### Maximum shift of a host atom and outward shift of the neighbours of point defects in crystals that contain zinc

We ran Stillinger-Weber calculations in LAMMPS for 12 point defects in crystals that contain zinc. The table gives the resulting maximum shift of a host atom and outward shift of the neighbours for each of them.

```
crystal     crystal structure                                             defect  max. shift of a host atom (Å)  mean outward shift of neighbours (Å)
ZnHgSeS                  P3m1                 Se-on-S antisite, cell of 36 atoms                            0.1                                   0.1
Zn2CdSe3               P6_3mc         Zn vacancy (site 1 of 2), cell of 47 atoms                            0.6                                  -0.3
ZnS                       R3m          S vacancy (site 3 of 5), cell of 29 atoms                            0.1                                  -0.1
Zn4Te3S                 P-43m                       Zn vacancy, cell of 31 atoms                            0.4                                  -0.2
Zn2HgS3                P6_3mc         Zn vacancy (site 1 of 2), cell of 35 atoms                            0.3                                  -0.3
ZnCd2TeSe2                 Cm         Cd vacancy (site 4 of 4), cell of 35 atoms                            0.1                                   0.0
Zn5CdS6                  P3m1         Zn vacancy (site 2 of 5), cell of 35 atoms                            0.3                                  -0.3
Zn5CdSe2S4               P3m1  Se-on-Zn antisite (site 5 of 5), cell of 36 atoms                            0.3                                   0.2
Zn6Te5S                 P-4m2         Zn vacancy (site 2 of 3), cell of 23 atoms                            0.4                                  -0.4
ZnCd4Te4Se                R3m         Te vacancy (site 3 of 4), cell of 29 atoms                            0.1                                  -0.1
Zn3Cd3SeS5               P3m1         Cd vacancy (site 2 of 3), cell of 35 atoms                            0.5                                  -0.5
ZnSe              zinc blende                Zn-on-Se antisite, cell of 32 atoms                            0.1                                   0.1
```

In most cases, the crystal with the larger outward shift of the neighbours has the smaller maximum shift of a host atom. This does not hold for the Se-on-Zn antisite in Zn5CdSe2S4 and the S vacancy in ZnS. The outward shift of the neighbours of the Se-on-Zn antisite in Zn5CdSe2S4 is larger (0.2 Å against -0.1 Å), but its maximum shift of a host atom of 0.3 Å is larger than the 0.1 Å of the S vacancy in ZnS. A further case that runs against the tendency: the Zn vacancy in Zn2CdSe3 has a larger outward shift of the neighbours than the Zn vacancy in Zn6Te5S (-0.3 Å and -0.4 Å), and still its maximum shift of a host atom is larger, at 0.6 Å compared with 0.4 Å for the Zn vacancy in Zn6Te5S. The largest outward shift of the neighbours in the table belongs to the Se-on-Zn antisite in Zn5CdSe2S4, with 0.2 Å, and the smallest to the Cd vacancy in Zn3Cd3SeS5, with -0.5 Å.